The table below collects the calculated density, formation energy, density of states near the Fermi level and mean nearest-neighbour distance of 11 crystals of space group P-6m2 that contain platinum, obtained with PBE in Quantum ESPRESSO.

```
crystal     density (g/cm³)  formation energy (eV/atom)  DOS within 0.2 eV of the Fermi level (states/eV per atom)  mean nearest-neighbour distance (Å)
PdPt5                  19.2                       0.044                                                      1.907                                 2.76
CdAu2Pt2Ge             15.4                      −0.099                                                      0.394                                 2.72
NiCuPt2                15.4                      −0.060                                                      1.373                                 2.66
Cu6PtIr                12.5                       0.019                                                      0.628                                 2.60
Ni2CuPt                12.3                       0.051                                                      1.454                                 2.56
Cu3Pt                  12.2                      −0.054                                                      0.360                                 2.58
FeNi2Pt                12.1                      −0.020                                                      1.059                                 2.52
Cu6PtRh                11.1                      −0.028                                                      0.594                                 2.60
Cu6AgPt                10.8                      −0.031                                                      0.304                                 2.60
CoCu6Pt                10.7                       0.052                                                      0.869                                 2.57
Al3Cu3Pt2               9.1                      −0.456                                                      0.447                                 2.49
```

Between Al3Cu3Pt2 and PdPt5 lies the full spread in mean nearest-neighbour distance, from 2.49 Å to 2.76 Å. In general, a larger mean nearest-neighbour distance goes together with a higher density, though not in every case. An exception appears with Cu6AgPt and Ni2CuPt. Although Cu6AgPt has the larger mean nearest-neighbour distance (2.60 Å against 2.56 Å), its density of 10.8 g/cm³ is lower than the 12.3 g/cm³ of Ni2CuPt.